The table lists distance to the site's neighbours and maximum gap near the Fermi level for 10 tellurium-doped crystals, calculated at the r2SCAN level with the unnamed plane-wave code.

| crystal | crystal structure | defect | mean distance to neighbours (Å) | max. gap near the Fermi level (eV) |
|---|---|---|---|---|
| KClO3 | P2_1/m | Te-doped, cell of 40 atoms | 1.83 | 4.487 |
| SiO2 | I-42d | Te-doped, cell of 24 atoms | 1.96 | 4.505 |
| SnO2 | P4_2/mnm | Te-doped, cell of 24 atoms | 2.14 | 1.185 |
| Cs2SnCl6 | Fm-3m | Te-doped, cell of 36 atoms | 2.56 | 2.705 |
| ZnS | R3m | Te-doped, cell of 30 atoms | 2.57 | 2.338 |
| NiBr2 | – | Te-doped, sheet, cell of 36 atoms | 2.61 | 0.962 |
| Al2AsP | Pm | Te-doped, cell of 48 atoms | 2.67 | 1.613 |
| ZnGeAs2 | I-42d | Te-doped, cell of 32 atoms | 2.68 | 0.465 |
| Ga2SbAs | P-4m2 | Te-doped, cell of 32 atoms | 2.72 | 0.212 |
| HfSe2 | – | Te-doped, sheet, cell of 48 atoms | 2.89 | 0.961 |

The distances to the site's neighbours span 1.83 Å (Te-doped KClO3) to 2.89 Å (Te-doped HfSe2). The maximum gap near the Fermi level tends to run against the distance to the site's neighbours: a larger distance to the site's neighbours usually comes with a smaller maximum gap near the Fermi level. The tendency does not hold for Te-doped ZnS and Te-doped SnO2. With a larger distance to the site's neighbours (2.57 Å against 2.14 Å), Te-doped ZnS still has a larger maximum gap near the Fermi level (2.338 eV against 1.185 eV). The mean distance to the site's neighbours is 1.98 Å for the 3 crystals that contain oxygen and 2.67 Å for all others.